### Crystals of space group R-3m that contain fluorine: effective electron mass and minimum direct gap

The table below lists the effective electron mass and minimum direct gap of 6 crystals of space group R-3m that contain fluorine, all calculated with GLLB-SC in GPAW 26.7.0. The geometries were taken from an earlier relaxation with PBEsol.

| crystal | electron mass (mₑ) | minimum direct gap (eV) |
|---|---|---|
| SrMgF4 | 0.573 | 11.81 |
| SrCdF4 | 0.661 | 8.18 |
| BaCdF4 | 0.672 | 7.96 |
| BaHgF4 | 0.774 | 5.14 |
| HgPtF6 | 1.081 | 3.69 |
| PtGeF6 | 1.734 | 3.19 |

The largest minimum direct gap in the table belongs to SrMgF4 (11.81 eV), and the smallest to PtGeF6 (3.19 eV). Arranged by increasing minimum direct gap, the crystals stand in order of decreasing effective electron mass, with no exceptions.